Density and effective hole mass for a set of crystals of space group Amm2

The table lists density and effective hole mass for 9 crystals of space group Amm2. All values were calculated with r2SCAN+rVV10 in VASP.

| crystal | density (g/cm³) | hole mass (mₑ) |
|---|---|---|
| Pb2SeS | 8.02 | 0.239 |
| SnPbSeS | 6.90 | 0.169 |
| Sn2SeS | 5.73 | 0.106 |
| WMo3O12 | 5.64 | 1.763 |
| CrWO6 | 5.13 | 1.477 |
| Ge2SeS | 4.98 | 0.118 |
| Ga2BN3 | 4.61 | 2.886 |
| InB5P3N3 | 3.11 | 0.193 |
| GaB5P3N3 | 2.72 | 0.229 |

Density does not follow effective hole mass in any clear way here. The density increases step by step along Ge2SeS 4.98 g/cm³, Sn2SeS 5.73 g/cm³, Pb2SeS 8.02 g/cm³, in which a single element moves down its group. Density ranges from 2.72 g/cm³ for GaB5P3N3 up to 8.02 g/cm³ for Pb2SeS.